Density, shear modulus, volume per atom and formation energy in crystals of space group F-43m

Calculations with r2SCAN in VASP 6.6.1 give the density, shear modulus, volume per atom and formation energy of the 14 crystals of space group F-43m shown in the table.

| crystal | density (g/cm³) | shear modulus (GPa) | volume per atom (Å³) | formation energy (eV/atom) |
|---|---|---|---|---|
| Mg4HfSiO8 | 4.918 | 78 | 10.4 | −3.18 |
| MgAl4CdO8 | 4.417 | 87 | 10.0 | −3.01 |
| Mg4SiSnO8 | 4.262 | 89 | 10.4 | −2.77 |
| SiCO4 | 2.177 | 77 | 13.2 | −1.81 |
| GeSnO4 | 2.861 | 21 | 24.7 | −1.49 |
| CsRbPtI6 | 5.167 | 6 | 42.0 | −1.11 |
| TiAlCuPt | 9.690 | 48 | 14.3 | −0.78 |
| NbAlCuPt | 10.466 | 34 | 15.0 | −0.48 |
| LaScAl4 | 3.968 | 45 | 20.4 | −0.48 |
| TaAlCuPt | 12.931 | 38 | 15.0 | −0.45 |
| CaMgFeH6 | 2.807 | 50 | 8.3 | −0.44 |
| HfMnIrGe | 14.191 | 93 | 14.6 | −0.43 |
| ZrMnIrGe | 11.473 | 86 | 14.9 | −0.38 |
| FeCoRuGe | 9.554 | 83 | 12.5 | −0.21 |

The highest shear modulus, 93 GPa, belongs to HfMnIrGe, the lowest, 6 GPa, to CsRbPtI6. The volume per atom broadly runs against the shear modulus: crystals whose shear modulus is higher mostly have a smaller volume per atom. Although the shear modulus of HfMnIrGe is higher than that of CaMgFeH6 (93 GPa against 50 GPa), its volume per atom is larger (14.6 Å³ against 8.3 Å³). Crystals that contain platinum, 4 in number, average a shear modulus of 32 GPa, the others 71 GPa.

Calculations of this kind do not show whether all of these crystals can be made, and some exist only on paper.